For 9 crystals of three elements, we calculated the effective electron mass, band gap and effective hole mass with LDA (VWN), using FLEUR. The results are collected in the table that follows. These calculations start from structures that had already been relaxed, using r2SCAN+D3(BJ) rather than the method applied here. Only the mean atomic mass does not come from the calculations, since it is determined by the formula. The band gaps that LDA (VWN) produces are typically somewhat smaller than measured values.

| crystal | structure | electron mass (mₑ) | mean atomic mass (u) | band gap (eV) | hole mass (mₑ) |
|---|---|---|---|---|---|
| AsTeI | P3m1 | 0.35 | 109.8 | 0.95 | 0.50 |
| PtSnS4 | C2/m | 0.42 | 73.7 | 0.67 | 0.51 |
| HfTiS4 | P3m1 | 0.98 | 59.1 | 0.30 | 0.62 |
| ZrHfS4 | P3m1 | 0.67 | 66.3 | 0.84 | 0.75 |
| Hg2ICl | I4mm | 0.32 | 140.9 | 1.60 | 0.79 |
| La2GeCl2 | R-3m | 0.34 | 84.3 | 0.34 | 0.81 |
| Bi2TeS2 | R-3m | 0.16 | 121.9 | 1.02 | 0.97 |
| Zr2PtS6 | P-31m | 0.96 | 63.3 | 1.12 | 1.02 |
| HfPtS4 | P3m1 | 0.54 | 83.6 | 0.62 | 1.14 |

Crystals with a higher mean atomic mass tend to have a smaller effective electron mass. The tendency does not hold everywhere. Compared with La2GeCl2, AsTeI has a higher mean atomic mass (109.8 u against 84.3 u) but a larger effective electron mass (0.35 mₑ against 0.34 mₑ). The largest effective electron mass belongs to HfTiS4 (0.98 mₑ), while Bi2TeS2 has the smallest (0.16 mₑ).